Computed maximum atomic spin moment and density of states near the Fermi level of point defects in crystals that contain manganese

For 7 point defects in crystals that contain manganese, the maximum atomic spin moment and density of states near the Fermi level were calculated with HSE06 in the unnamed code. The results are given below. All structures had previously been relaxed with r2SCAN.

```
crystal	crystal structure	defect	max. spin moment of an atom (μB)	DOS within 0.4 eV of the Fermi level (states/eV per atom)
MnPt7	Fm-3m	Pt vacancy (site 1 of 3), cell of 31 atoms	4.470	0.714
MnPt3	Cu3Au type	Al-doped, cell of 32 atoms	4.351	0.508
Mn3Al10	P6_3/mmc	far pair of Ga dopants, cell of 26 atoms	3.159	0.319
Mn5Si3	P6_3/mcm	Sn-doped, cell of 32 atoms	3.752	0.316
MnPt5P	P4/mmm	Co-doped, cell of 28 atoms	4.466	0.265
MnNi3	Cu3Au type	Mo-doped, cell of 32 atoms	3.953	0.238
MnInCu4	P6_3mc	In-on-Cu antisite (site 2 of 2), cell of 36 atoms	4.517	0.181
```

The maximum atomic spin moment and the density of states near the Fermi level show no clear relation in this table. For the Pt vacancy in MnPt7 and the In-on-Cu antisite in MnInCu4, the maximum atomic spin moment hardly differs (4.470 μB against 4.517 μB), whereas the density of states near the Fermi level differs markedly (0.714 states/eV per atom against 0.181 states/eV per atom). The density of states near the Fermi level ranges from 0.181 states/eV per atom for the In-on-Cu antisite in MnInCu4 to 0.714 states/eV per atom for the Pt vacancy in MnPt7.